**Point defects in crystals that contain oxygen: calculated gap between filled and empty levels, outward shift of the neighbours and maximum shift of a host atom**

Using PBE as implemented in the unnamed plane-wave code, we computed the gap between filled and empty levels, outward shift of the neighbours and maximum shift of a host atom of 8 point defects in crystals that contain oxygen. The table below summarizes these values.

| crystal | crystal structure | defect | gap between filled and empty levels (eV) | mean outward shift of neighbours (Å) | max. shift of a host atom (Å) |
|---|---|---|---|---|---|
| MgCoO2 | Pmn2_1 | Co vacancy, cell of 31 atoms | 0.0 | 0.30 | 0.4 |
| ZrHf3O8 | P1 | Hf vacancy (site 1 of 3), cell of 23 atoms | 0.0 | 0.26 | 0.8 |
| Si3SnO8 | Immm | Sn-on-Si antisite (4-fold site), cell of 36 atoms | 3.1 | 0.22 | 0.2 |
| Zr2HfSiO8 | Cmmm | Zr-on-Hf antisite, cell of 48 atoms | 2.5 | 0.01 | 0.0 |
| MgZnO2 | P3m1 | O vacancy (next to 3 Mg and 1 Zn), cell of 35 atoms | 1.7 | -0.06 | 0.3 |
| ZnSn2O3 | – | Sn-on-Zn antisite, sheet, cell of 36 atoms | 2.4 | -0.08 | 0.4 |
| WMoO6 | P4mm | Mo vacancy, cell of 31 atoms | 0.0 | -0.13 | 0.9 |
| YTaO4 | P2_1 | Ta-on-Y antisite, cell of 24 atoms | 0.1 | -0.18 | 0.3 |

As a rule, though not without exceptions, a larger maximum shift of a host atom goes along with a smaller gap between filled and empty levels in this set. An exception is the Sn-on-Zn antisite in ZnSn2O3: its maximum shift of a host atom is larger than that of the Ta-on-Y antisite in YTaO4 (0.4 Å against 0.3 Å), yet its gap between filled and empty levels is larger (2.4 eV against 0.1 eV).